Volume per atom and density of crystals of space group Cm

This table gives calculated values of volume per atom and density for 9 crystals of space group Cm. The calculations were done with PBEsol in VASP. Bear in mind that the mean atomic mass needs no calculation of this kind, since it comes straight from the formula.

```
crystal,volume per atom (Å³),mean atomic mass (u),density (g/cm³)
Au4Pb2SbP3,22.8,142,10.33
TaW3Si7Ge,13.8,83,10.04
Tl2Bi2Te3Se,32.4,161,8.25
Si4Ge2Sn3C5,15.1,48,5.30
GaIn4As2P3,25.5,77,5.03
Mn2MoGeO7,12.8,35,4.59
ZrTi3Si8,14.6,38,4.36
Ga8AsP7,20.5,53,4.30
Al2B2SbAsP2,17.7,42,3.91
```

The volume per atom ranges from 12.8 Å³ for Mn2MoGeO7 up to 32.4 Å³ for Tl2Bi2Te3Se. In most cases, a crystal whose volume per atom is larger also has a higher mean atomic mass. Compared with TaW3Si7Ge, Al2B2SbAsP2 has the larger volume per atom (17.7 Å³ against 13.8 Å³), yet its mean atomic mass of 42 u is lower than the 83 u of TaW3Si7Ge. Averaged over the 3 crystals that contain germanium, the volume per atom is 13.9 Å³, compared with 22.2 Å³ for the remaining crystals.